The table below lists the mean nearest-neighbour distance, c-axis Drude plasma energy and density of 11 crystals that contain silver, which I calculated with PBEsol in VASP 6.6.1. Unlike the other columns, the mean atomic mass was not calculated but obtained from the formula.

| crystal | mean atomic mass (u) | mean nearest-neighbour distance (Å) | c-axis Drude plasma energy (eV) | density (g/cm³) |
|---|---|---|---|---|
| TiAgS2 (P-3m1) | 54.96 | 2.51 | 2.177 | 5.47 |
| Cu2AgPt (R3m) | 107.51 | 2.57 | 6.188 | 12.99 |
| Cu2AgRu (P4/mmm) | 84.01 | 2.60 | 6.871 | 10.53 |
| TiAlAg (I4mm) | 60.91 | 2.74 | 3.430 | 6.35 |
| AgPt5 (P4/mmm) | 180.54 | 2.76 | 4.598 | 19.67 |
| TiAg (P-3m1) | 77.87 | 2.80 | 3.021 | 7.76 |
| Ta2AgRu (I4/mmm) | 142.71 | 2.82 | 5.574 | 14.81 |
| AlAg (P4/mmm) | 67.43 | 2.83 | 8.386 | 6.92 |
| In4AgAu (P4/mmm) | 127.35 | 2.83 | 7.381 | 9.04 |
| InAg2Au (P3m1) | 131.88 | 2.88 | 7.313 | 12.09 |
| Ag2AuSn (P-6m2) | 132.85 | 2.89 | 7.357 | 11.75 |

The c-axis Drude plasma energy ranges from 2.177 eV for TiAgS2 to 8.386 eV for AlAg. Crystals with a larger mean nearest-neighbour distance tend to have a higher c-axis Drude plasma energy as well, although the trend is not without exceptions. This does not hold for TiAg and Cu2AgPt. Although the mean nearest-neighbour distance of TiAg is larger (2.80 Å compared with 2.57 Å), its c-axis Drude plasma energy of 3.021 eV is lower than the 6.188 eV of Cu2AgPt. For Ta2AgRu and AlAg I obtain nearly equal mean nearest-neighbour distances (2.82 Å and 2.83 Å) but distinctly different c-axis Drude plasma energies, namely 5.574 eV and 8.386 eV. Separating the 3 crystals that contain titanium from the rest gives mean c-axis Drude plasma energies of 2.876 eV and 6.708 eV, respectively.